The following table contains calculated values of degree of spin polarisation near the Fermi level and maximum atomic spin moment for 9 crystals that contain copper. The calculations were carried out in VASP with RPBE. For the relaxation of the crystal structures, which was done before these calculations, PBEsol had been used.

```json
[
  {"crystal": "Co2Cu2Ag", "structure": "C2/m", "degree of spin polarisation (%)": 68, "max. spin moment of an atom (μB)": 1.665},
  {"crystal": "Co3NiCu", "structure": "R3m", "degree of spin polarisation (%)": 66, "max. spin moment of an atom (μB)": 1.636},
  {"crystal": "CoCu2", "structure": "I4/mmm", "degree of spin polarisation (%)": 61, "max. spin moment of an atom (μB)": 1.610},
  {"crystal": "CoCu3", "structure": "P4/mmm", "degree of spin polarisation (%)": 57, "max. spin moment of an atom (μB)": 1.639},
  {"crystal": "ZnCo3NiCu3", "structure": "P-6m2", "degree of spin polarisation (%)": 54, "max. spin moment of an atom (μB)": 1.536},
  {"crystal": "MnCu3", "structure": "Pmmm", "degree of spin polarisation (%)": 48, "max. spin moment of an atom (μB)": 3.413},
  {"crystal": "Ti4FeCuIr2", "structure": "R-3m", "degree of spin polarisation (%)": 32, "max. spin moment of an atom (μB)": 1.202},
  {"crystal": "Li4In2CoCu", "structure": "R3m", "degree of spin polarisation (%)": 22, "max. spin moment of an atom (μB)": 0.424},
  {"crystal": "Mn2NiCuSb2", "structure": "R3m", "degree of spin polarisation (%)": 0, "max. spin moment of an atom (μB)": 3.903}
]
```

- In this table, maximum atomic spin moment and degree of spin polarisation near the Fermi level are not related in any clear way.
- If only the 6 crystals that contain cobalt are considered, a mean maximum atomic spin moment of 1.418 μB is obtained, compared with 2.839 μB for the remaining crystals.
- For Mn2NiCuSb2, the maximum atomic spin moment is largest in the table, at 3.903 μB. For Li4In2CoCu, it is smallest, at 0.424 μB.